Computed band gap, volume per atom and density for a set of crystals that contain strontium

Using PBEsol as implemented in GPAW 26.7.0, we computed the band gap, volume per atom and density of 9 crystals that contain strontium, and the table shows them side by side.

| crystal | structure | band gap (eV) | volume per atom (Å³) | density (g/cm³) |
|---|---|---|---|---|
| SrLa | R-3m | 0.00 | 41.1 | 4.6 |
| SrSn2As2 | R-3m | 0.00 | 27.0 | 5.8 |
| Sr6CSN2 | P4/mmm | 0.00 | 24.5 | 4.0 |
| SrGa4 | I4/mmm | 0.00 | 20.9 | 5.8 |
| Sr3MgO4 | Pm-3m | 2.09 | 15.5 | 4.7 |
| Sr2PdO3 | Immm | 0.17 | 14.8 | 6.1 |
| SrZrHfPbO6 | F-43m | 2.99 | 14.0 | 7.8 |
| SrNbCrPbO6 | F-43m | 0.46 | 12.1 | 7.3 |
| SrGe2PbO6 | P4/mmm | 0.00 | 11.2 | 7.9 |

As a rule, though not without exceptions, the volume per atom is smaller where the density is higher. One pair that goes against it is SrSn2As2 and Sr3MgO4. Although SrSn2As2 has the higher density, 5.8 g/cm³ compared with 4.7 g/cm³, its volume per atom of 27.0 Å³ is larger than the 15.5 Å³ of Sr3MgO4.

Density is mean atomic mass over volume per atom. For SrSn2As2 the mass term wins: its atoms average 95.0 u against 43.9 u for Sr3MgO4, which more than makes up for its larger volume per atom and makes it the denser of the two. The 3 crystals that contain lead have a mean density of 7.7 g/cm³, against 5.2 g/cm³ for the rest.